### Computed surface energy, electron affinity, ionisation energy and band gap for films that contain cadmium

The surface energy, electron affinity, ionisation energy and band gap reported here for 9 films that contain cadmium are calculated values. They were obtained with the unnamed plane-wave code, using PBEsol.

| crystal | crystal structure | film | surface energy (J/m²) | electron affinity (eV) | ionisation energy (eV) | band gap (eV) |
|---|---|---|---|---|---|---|
| CdSO4(100) | Pmn2_1 | 16.3 Å | 0.39 | 4.679 | 7.6 | 2.97 |
| Zn4CdS5(11-20) | R3m | 5.8 Å | 0.51 | 3.746 | 6.0 | 2.23 |
| CdGeN2(010) | Pna2_1 | 13.7 Å | 1.56 | 4.852 | 5.9 | 1.02 |
| ZnCdSe2(11-20) | R3m | 4.1 Å | 0.28 | 3.670 | 5.8 | 2.11 |
| Cd3Hg2SeS4(100) | I-4m2 | 4.2 Å | 0.28 | 4.058 | 5.5 | 1.45 |
| CdHg2Se2S(100) | Cmc2_1 | 19.2 Å | 0.18 | 5.050 | 5.5 | 0.44 |
| InCdAgSe3(010) | Cm | 10.7 Å | 0.32 | 4.565 | 5.5 | 0.89 |
| Cd2Ag3BiO6(010) | C2/m | 5.1 Å | 0.58 | 4.980 | 5.1 | 0.15 |
| Mg3Cd2O5(010) | Immm | 6.7 Å | 0.77 | 3.461 | 5.1 | 1.67 |

Among the crystals in the table, 4 contain sulfur. Their mean ionisation energy is 6.2 eV, while that of the others is 5.5 eV. In general, a larger band gap is accompanied by a higher ionisation energy. One deviation from the trend is found when Mg3Cd2O5(010) is compared with CdHg2Se2S(100): with a larger band gap (1.67 eV against 0.44 eV), Mg3Cd2O5(010) nevertheless has an ionisation energy that is lower (5.1 eV against 5.5 eV).